These are calculated values, not measured ones: formation energy, mean nearest-neighbour distance and minimum direct gap for 13 crystals that contain hafnium, computed with PBEsol using CP2K.

| crystal | structure | formation energy (eV/atom) | mean nearest-neighbour distance (Å) | minimum direct gap (eV) |
|---|---|---|---|---|
| HfC | zinc blende | -0.37 | 2.16 | 0.19 |
| Hf2As2S | P-3m1 | -0.82 | 2.61 | 0.71 |
| HfWO5 | Pm | -2.78 | 1.88 | 0.79 |
| HfSnSe2S2 | C2 | -0.64 | 2.45 | 0.87 |
| Hf2Pb3O7 | I4/mmm | -2.39 | 2.19 | 1.96 |
| HfGeO4 | P-42_1m | -2.59 | 1.95 | 2.22 |
| Ba2ZrHfO6 | Fm-3m | -3.47 | 2.25 | 3.23 |
| ZrHf2TiO8 | I-42m | -3.51 | 1.97 | 3.46 |
| KHf2AlO6 | Amm2 | -2.94 | 1.96 | 3.49 |
| HfZnO3 | R3c | -2.75 | 2.00 | 3.50 |
| Hf3SnO8 | C222 | -3.10 | 2.05 | 3.82 |
| HfTi2O6 | C222 | -3.07 | 1.82 | 3.82 |
| ZrHfO4 | C2/m | -3.56 | 2.05 | 4.35 |

HfC has the highest formation energy in the table at -0.37 eV/atom, and ZrHfO4 the lowest formation energy at -3.56 eV/atom. There is a tendency for the formation energy to be lower where the minimum direct gap is larger. HfZnO3 has a larger minimum direct gap than Ba2ZrHfO6 (3.50 eV vs. 3.23 eV), yet the formation energy of HfZnO3 is higher: -2.75 eV/atom vs. -3.47 eV/atom. Averaged over the 10 entries that contain oxygen, the formation energy is -3.02 eV/atom. The remaining crystals average -0.61 eV/atom. These results do not establish that all the crystals can be made, and some of them have only been described on paper.